The Grüneisen parameter, mean nearest-neighbour distance, c-axis thermal expansion coefficient at 300 K and elastic constant C11 of crystals of space group P3m1

This section treats 12 crystals of space group P3m1. The table gives their Grüneisen parameter, mean nearest-neighbour distance, c-axis thermal expansion coefficient at 300 K and elastic constant C11, each computed with PET-OMAD-S in UPET.

\begin{tabular}{lrrrr}
\hline
crystal & Grüneisen parameter at 300 K & mean nearest-neighbour distance (Å) & c-axis thermal expansion coefficient at 300 K (×10⁻⁶/K) & C11 (GPa) \\
\hline
In4SbAs3 & 0.48 & 2.661 & 1 & 79 \\
BaGaSnH & 1.30 & 2.203 & 24 & 93 \\
AlGa2SbP2 & 0.45 & 2.397 & -2 & 119 \\
GaAlAs2 & 0.31 & 2.454 & 1 & 120 \\
InBP2 & 0.62 & 2.121 & 5 & 126 \\
Al3As2P & 0.47 & 2.411 & 2 & 130 \\
GaInBP3 & 0.74 & 2.194 & 2 & 130 \\
Ga3AsP2 & 0.62 & 2.367 & 3 & 138 \\
Si5Ge & 0.33 & 2.357 & 2 & 157 \\
Ga3P2N & 0.95 & 2.152 & 3 & 161 \\
YGaN2 & 0.74 & 2.022 & 13 & 185 \\
InAlN2 & 0.65 & 1.980 & 2 & 253 \\
\hline
\end{tabular}

As a rule, though not without exception, the crystals with the larger mean nearest-neighbour distance show the lower elastic constant C11. Compare Al3As2P with BaGaSnH. The mean nearest-neighbour distance of Al3As2P is larger (2.411 Å against 2.203 Å), while its elastic constant C11 is higher (130 GPa against 93 GPa). Si5Ge and InBP2 form a further exception. Si5Ge has the larger mean nearest-neighbour distance (2.357 Å against 2.121 Å), but its elastic constant C11 of 157 GPa is higher than the 126 GPa of InBP2. Averaged over the 3 crystals that contain nitrogen, the elastic constant C11 is 200 GPa. For the rest of the table it is 121 GPa. For the elastic constant C11, InAlN2 marks the upper end of the table at 253 GPa, and In4SbAs3 marks the lower end at 79 GPa.